Distance to the site's neighbours and change in volume per atom of point defects in crystals that contain phosphorus

This table holds distance to the site's neighbours and change in volume per atom for 9 point defects in crystals that contain phosphorus, all calculated in UPET at the PET-OMAD-S level.

<table>
<tr><th>crystal</th><th>crystal structure</th><th>defect</th><th>mean distance to neighbours (Å)</th><th>change in volume (%)</th></tr>
<tr><td>AlB2SbP2</td><td>P3m1</td><td>Ge-doped, cell of 24 atoms</td><td>2.08</td><td>-2.5</td></tr>
<tr><td>Ga5AsP4</td><td>Imm2</td><td>10% Si</td><td>2.29</td><td>-0.9</td></tr>
<tr><td>Al2InP3</td><td>P3m1</td><td>Cd-doped, cell of 24 atoms</td><td>2.49</td><td>-0.4</td></tr>
<tr><td>AlP</td><td>zinc blende</td><td>Hg-doped, cell of 32 atoms</td><td>2.50</td><td>1.1</td></tr>
<tr><td>In5As4P</td><td>R3m</td><td>Si-doped, cell of 30 atoms</td><td>2.56</td><td>-0.1</td></tr>
<tr><td>AlIn3As2P2</td><td>Pmm2</td><td>8.33% Hg</td><td>2.57</td><td>-0.2</td></tr>
<tr><td>Al4AsP3</td><td>R3m</td><td>Sb-doped, cell of 32 atoms</td><td>2.57</td><td>1.5</td></tr>
<tr><td>ScP</td><td>rock salt</td><td>Ge-doped, cell of 32 atoms</td><td>2.68</td><td>0.6</td></tr>
<tr><td>Ta2AsP</td><td>Imm2</td><td>Sn-doped, cell of 36 atoms</td><td>2.69</td><td>1.7</td></tr>
</table>

Sn-doped Ta2AsP has the largest distance to the site's neighbours, 2.69 Å. Ge-doped AlB2SbP2 has the smallest, 2.08 Å. A larger change in volume per atom generally goes with a larger distance to the site's neighbours, though not in every case. Hg-doped AlP and AlIn3As2P2 with 8.33% Hg break the pattern. Change in volume per atom: 1.1 % for Hg-doped AlP, -0.2 % for AlIn3As2P2 with 8.33% Hg. Distance to the site's neighbours: 2.50 Å for Hg-doped AlP, 2.57 Å for AlIn3As2P2 with 8.33% Hg, so the distance to the site's neighbours of Hg-doped AlP is smaller.